# Work function, density of states near the Fermi level and energy above the bulk of sheets that contain tantalum

For 7 sheets that contain tantalum, the table gives the work function, density of states near the Fermi level and energy above the bulk, as calculated with PBE+D3(BJ) in VASP 6.6.1.

```
crystal             form  work function (eV)  DOS within 0.2 eV of the Fermi level (states/eV per atom)  energy above the bulk (J/m²)
TaWTe4          2 layers                4.88                                                        0.5                         0.665
TaNb2Se6        2 layers                5.08                                                        0.5                         0.640
TaW3S8          2 layers                5.68                                                        0.3                         0.622
HfTaVSe6        2 layers                5.08                                                        0.5                         0.548
Ta2SnSe6    single layer                5.13                                                        0.3                         0.515
ZrHf2TaSe8  single layer                5.00                                                        0.3                         0.479
TaSn3Se8        2 layers                5.26                                                        0.2                         0.383
```

Crystals with a higher energy above the bulk mostly have a higher density of states near the Fermi level as well. TaW3S8 and HfTaVSe6 go against this. TaW3S8 has the higher energy above the bulk (0.622 J/m² against 0.548 J/m²), yet its density of states near the Fermi level is lower: 0.3 states/eV per atom against 0.5 states/eV per atom. The highest energy above the bulk belongs to TaWTe4, at 0.665 J/m². The lowest belongs to TaSn3Se8, at 0.383 J/m².